### Table of density and volume per atom for crystals of the CsCl type

The density and volume per atom given here for 8 crystals of the CsCl type are calculated values (WC, Quantum ESPRESSO). Unlike the other columns, the mean atomic mass was derived from the formula.

| crystal | density (g/cm³) | volume per atom (Å³) | mean atomic mass (u) |
|---|---|---|---|
| AlCo | 6.34 | 11.242 | 42.96 |
| CoSi | 6.89 | 10.482 | 43.51 |
| TiZn | 6.32 | 14.867 | 56.62 |
| NbV | 7.79 | 15.329 | 71.92 |
| InRh | 11.11 | 16.269 | 108.86 |
| AlIr | 13.57 | 13.414 | 109.60 |
| InPd | 10.65 | 17.252 | 110.62 |
| TiPt | 12.97 | 15.549 | 121.47 |

Among the listed crystals, the volume per atom is largest for InPd (17.252 Å³) and smallest for CoSi (10.482 Å³). In general, the volume per atom is larger where the mean atomic mass is higher. AlIr and NbV do not follow this trend. AlIr has the higher mean atomic mass (109.60 u against 71.92 u), but its volume per atom is smaller (13.414 Å³ against 15.329 Å³).